### Formation energy, density and volume per atom of crystals that contain zirconium

The table lists formation energy, density and volume per atom for 13 crystals that contain zirconium. All values were calculated with PBEsol in the unnamed code.

<table>
<tr><th>crystal</th><th>structure</th><th>formation energy (eV/atom)</th><th>density (g/cm³)</th><th>volume per atom (Å³)</th></tr>
<tr><td>ZrNb2C3</td><td>P-3m1</td><td>-0.7509</td><td>7.5</td><td>11.5</td></tr>
<tr><td>ZrCo6Ge6</td><td>P6/mmm</td><td>-0.4164</td><td>8.8</td><td>12.8</td></tr>
<tr><td>ZrRe2</td><td>P6_3/mmc</td><td>-0.3486</td><td>15.0</td><td>17.1</td></tr>
<tr><td>ZrPt3</td><td>P6_3/mmc</td><td>-1.0482</td><td>17.6</td><td>16.0</td></tr>
<tr><td>ZrTiRe4</td><td>P6_3mc</td><td>-0.2621</td><td>14.8</td><td>16.5</td></tr>
<tr><td>Zr2HfWO8</td><td>P-4m2</td><td>-2.9759</td><td>8.8</td><td>10.6</td></tr>
<tr><td>ZrTlCuN2</td><td>P-4m2</td><td>-0.3210</td><td>7.3</td><td>17.6</td></tr>
<tr><td>ZrTi2C3</td><td>Immm</td><td>-0.8595</td><td>5.7</td><td>10.9</td></tr>
<tr><td>ZrCu</td><td>Cm</td><td>-0.1515</td><td>7.6</td><td>16.9</td></tr>
<tr><td>ZrTiPb2O6</td><td>P4mm</td><td>-2.4552</td><td>8.0</td><td>13.4</td></tr>
<tr><td>ZrHf2Ti2N5</td><td>C2/m</td><td>-1.8718</td><td>9.5</td><td>10.7</td></tr>
<tr><td>ZrRuSi</td><td>half-Heusler</td><td>-0.4095</td><td>6.8</td><td>18.0</td></tr>
<tr><td>ScZr3</td><td>Cu3Au type</td><td>0.0208</td><td>5.9</td><td>22.3</td></tr>
</table>

As a rule, the entries with a larger volume per atom are also those with a higher formation energy. The trend does not hold for ZrTiPb2O6 and ZrTi2C3. Although the volume per atom of ZrTiPb2O6 is larger (13.4 Å³ versus 10.9 Å³), its formation energy is lower (-2.4552 eV/atom versus -0.8595 eV/atom). The tendency also fails for ZrRuSi and ZrTiRe4. Although ZrRuSi has the larger volume per atom of the two (18.0 Å³ versus 16.5 Å³), its formation energy is lower: -0.4095 eV/atom against -0.2621 eV/atom. The highest formation energy in the table belongs to ScZr3, at 0.0208 eV/atom, and the lowest to Zr2HfWO8, at -2.9759 eV/atom.